Below are 18 films that contain titanium. Their density of states near the Fermi level and surface energy come from PBE calculations carried out in CP2K 2026.2.

| crystal | crystal structure | film | DOS within 0.2 eV of the Fermi level (states/eV per atom) | surface energy (J/m²) |
|---|---|---|---|---|
| TiPd(001) | Pmma | 9.8 Å | 1.205 | 1.71 |
| TiTaSi4(001) | P2/c | 8.3 Å | 0.546 | 2.42 |
| TiCu(11-20) | WC type | 6.8 Å | 1.282 | 1.59 |
| TiTaSiGe(010) | Cm | 7.1 Å | 0.796 | 1.72 |
| TiAl3CuPt(010) | Amm2 | 7.4 Å | 0.639 | 1.76 |
| TiMo(010) | Cmmm | 7.0 Å | 1.266 | 2.19 |
| TiNiSi4(11-20) | R-3m | 7.3 Å | 0.479 | 1.45 |
| TiMoC(11-20) | P3m1 | 4.5 Å | 0.843 | 2.96 |
| TiPdSi2(010) | P2_1/m | 3.5 Å | 0.732 | 1.35 |
| Hf2TiN3(001) | Immm | 18.9 Å | 0.502 | 2.95 |
| TiIrSi2(010) | P2_1/m | 6.0 Å | 0.711 | 1.46 |
| TiH2(111) | fluorite | 23.0 Å | 0.652 | 1.29 |
| TiB(001) | Pnma | 6.9 Å | 0.799 | 3.12 |
| ZrTiSi4(110) | F222 | 6.4 Å | 0.510 | 1.98 |
| TiMo4(010) | Fmmm | 9.0 Å | 0.983 | 2.60 |
| HfTiC2(11-20) | R-3m | 9.6 Å | 0.333 | 3.57 |
| TiInAs2(11-20) | P3m1 | 4.2 Å | 0.731 | 0.36 |
| Ti3WCN(010) | Imm2 | 8.6 Å | 0.795 | 2.00 |

The surface energy ranges from 0.36 J/m² for TiInAs2(11-20) to 3.57 J/m² for HfTiC2(11-20). The density of states near the Fermi level does not follow the surface energy in any clear way here. The surface energy hardly separates TiPd(001) from TiTaSiGe(010) (1.71 J/m² and 1.72 J/m²), while the density of states near the Fermi level does: 1.205 states/eV per atom for TiPd(001), 0.796 states/eV per atom for TiTaSiGe(010). A mean surface energy of 2.84 J/m² holds for the 3 crystals that contain carbon, against 1.86 J/m² for the rest.